The volume per atom and effective electron mass of crystals of space group P3m1 that contain oxygen

Listed below are the volume per atom and effective electron mass of 16 crystals of space group P3m1 that contain oxygen, as calculated in CP2K with PBEsol.

```
crystal       volume per atom (Å³)  electron mass (mₑ)
SrGeCO                        16.4               0.148
MgZn2O3                       11.9               0.192
SrHfCO                        18.3               0.428
BaSr2Ti3O9                    12.2               0.682
AuSbO2                        16.7               0.720
Ba2SrTi3O9                    12.5               0.811
Ba3SrTaNbO9                   15.6               0.818
La5AlO9                       15.2               0.838
La2LuY3O9                     14.2               0.887
YScO3                         12.1               0.926
LaScO3                        13.7               0.945
LuScO3                        11.7               0.967
BaSr2Ti2SnO9                  12.8               1.066
La5LuO9                       15.7               1.102
La5ScO9                       15.4               1.383
HfTiSn2O8                     28.3               5.423
```

Within this table, the effective electron mass and the volume per atom show no clear relation to each other. Of the crystals in the table, HfTiSn2O8 has the largest volume per atom (28.3 Å³) and LuScO3 the smallest (11.7 Å³).